Here we consider 8 crystals that contain selenium and report their band gap and mean nearest-neighbour distance, which were calculated at the RPBE level with VASP. Note that the mean atomic mass is determined by the composition, not by the calculations.

```
crystal     structure  band gap (eV)  mean atomic mass (u)  mean nearest-neighbour distance (Å)
ZnHgSe2          P3m1            0.0                   106                               2.5831
HgCdSe2          P3m1            0.0                   118                               2.7367
Zn2SeS           P3m1            1.4                    60                               2.4224
Mg2CdHgSe4       Pmm2            1.0                    85                               2.6549
Hg2TeSe          P3m1            0.0                   152                               2.8019
Sr2CuWSe6       Fm-3m            0.0                    90                               2.7440
Mg4TeSe3          R3m            1.6                    58                               2.6434
Zn2TeSe          P3m1            0.5                    84                               2.5717
```

In most cases, a crystal with a larger mean nearest-neighbour distance than another also has a higher mean atomic mass. Among the departures from this tendency is Mg2CdHgSe4. Its mean nearest-neighbour distance of 2.6549 Å exceeds the 2.5831 Å of ZnHgSe2, whereas its mean atomic mass (85 u) is lower than the 106 u found for ZnHgSe2. The mean nearest-neighbour distance ranges from 2.4224 Å for Zn2SeS to 2.8019 Å for Hg2TeSe.